# Table of density and volume per atom for crystals that contain cerium

We calculated the density and volume per atom of 10 crystals that contain cerium with PBE in VASP. The results are collected in the table below. The mean atomic mass in the table is not a result of the calculations. It follows directly from the chemical formula.

| crystal | density (g/cm³) | mean atomic mass (u) | volume per atom (Å³) |
|---|---|---|---|
| CeTe2 (P4/nmm) | 7.046 | 132 | 31.05 |
| Ce2CoH (P6_3/mmc) | 5.731 | 85 | 24.64 |
| CeGa3B (I4mm) | 7.153 | 72 | 16.72 |
| CeN (rock salt) | 7.943 | 77 | 16.11 |
| CeO2 (Imm2) | 7.007 | 57 | 13.60 |
| CeO2 (fluorite) | 7.010 | 57 | 13.59 |
| CeRh3B2 (P6/mmm) | 9.681 | 78 | 13.45 |
| CeHf2O6 (P-3m1) | 9.313 | 66 | 11.75 |
| CeHf3O8 (Pm-3m) | 9.661 | 67 | 11.51 |
| CeHf3O8 (P4/mmm) | 9.661 | 67 | 11.51 |

- The highest density in the table belongs to CeRh3B2 (9.681 g/cm³), and the lowest to Ce2CoH (5.731 g/cm³).
- The volume per atom and the density tend to move in opposite directions: a larger volume per atom usually goes with a lower density.
- The tendency does not hold for CeTe2 and CeO2 (Imm2). For CeTe2, the volume per atom is 31.05 Å³ and the density is 7.046 g/cm³. For CeO2 (Imm2), they are 13.60 Å³ and 7.007 g/cm³. So CeTe2 has the larger volume per atom but the higher density.
- The mean density is 9.545 g/cm³ for the 3 crystals that contain hafnium and 7.367 g/cm³ for the crystals that do not.